Calculations with MACE-MPA-0+D3(BJ) in MACE 0.3.16 were carried out for 16 crystals that contain indium, and the resulting density and shear modulus are tabulated below.

| crystal | density (g/cm³) | shear modulus (GPa) |
|---|---|---|
| In3Sb3Te5SeS3 (Cm) | 6.07 | 13 |
| InSe (P-6m2) | 5.33 | 14 |
| InBi2SbTe6 (Pm) | 7.28 | 15 |
| InSb (wurtzite) | 5.66 | 18 |
| GaIn3S4 (Cm) | 4.34 | 21 |
| In4SeS3 (P-6m2) | 4.71 | 22 |
| Zn3In3As2PTe3 (Cm) | 5.46 | 22 |
| In7BAs2P6 (Pm) | 4.87 | 26 |
| AlGa2In3As3P3 (P31c) | 4.72 | 28 |
| AlInO2 (I4mm) | 4.74 | 40 |
| In8SiGeO16 (P-1) | 6.09 | 44 |
| AlInCu2O4 (C2/m) | 5.75 | 51 |
| InAlN2 (P3m1) | 5.48 | 76 |
| Al3GaIn2N6 (P31m) | 5.26 | 88 |
| Al3InO6 (R3) | 5.09 | 115 |
| Sc3GaIn2N6 (C2/m) | 6.26 | 120 |

No clear relation between the shear modulus and the density can be seen in this table. The 3 crystals that contain antimony have a mean density of 6.34 g/cm³, whereas the mean for the others is 5.24 g/cm³. Of the crystals listed, InBi2SbTe6 has the highest density (7.28 g/cm³), while GaIn3S4 has the lowest density (4.34 g/cm³).